Computed density and mean nearest-neighbour distance for crystals of space group Cm

For 9 crystals of space group Cm, the density and mean nearest-neighbour distance were calculated with SevenNet-0 in SevenNet and are given below.

```
crystal        density (g/cm³)  mean nearest-neighbour distance (Å)
Al3In2BN6                 4.90                                1.849
ZrHfTi2O8                 5.13                                1.948
Sc4In2O9                  5.15                                2.106
Si5Sn2C                   4.00                                2.156
Si3GeSn3Pb2C3             5.94                                2.194
TaNb5N6                   9.12                                2.235
Al2Ga2InAs2P3             4.01                                2.422
AlIn2Sb2P                 4.76                                2.568
Al2InBi2As                5.82                                2.610
```

The largest mean nearest-neighbour distance belongs to Al2InBi2As and the smallest mean nearest-neighbour distance to Al3In2BN6. Mean nearest-neighbour distance and density show no consistent trend with respect to each other here.